Computed longitudinal speed of sound and elastic constant C11 for crystals that contain tin

The table brings together 11 crystals that contain tin and their longitudinal speed of sound and elastic constant C11, every figure the result of a calculation with SevenNet-0, run in SevenNet.

| crystal | structure | longitudinal speed of sound (km/s) | C11 (GPa) |
|---|---|---|---|
| SnSiO4 | I-4 | 3.5 | 47 |
| Mg6GaSn | P4/mmm | 3.9 | 54 |
| GeSn | wurtzite | 3.3 | 57 |
| CaMg2Sn2S5 | I4/mmm | 4.7 | 88 |
| NaAgSn | P6_3/mmc | 3.4 | 88 |
| FeSnBi2O6 | R3 | 3.8 | 153 |
| ZrNiSn | P-62m | 4.4 | 159 |
| TiCo2Sn | Heusler | 4.7 | 166 |
| VCr2Sn | Heusler | 4.9 | 227 |
| ZrSiGeSnO8 | I-4m2 | 7.5 | 324 |
| SiGeSn2O8 | I-4 | 6.2 | 331 |

Where the elastic constant C11 is higher, the longitudinal speed of sound is usually higher as well. The comparison of NaAgSn with Mg6GaSn goes against the trend. With 88 GPa to 54 GPa, NaAgSn has the higher elastic constant C11, but with 3.4 km/s to 3.9 km/s, its longitudinal speed of sound is the lower of the two. The 3 crystals that contain silicon have a mean longitudinal speed of sound of 5.7 km/s, against 4.1 km/s for the rest.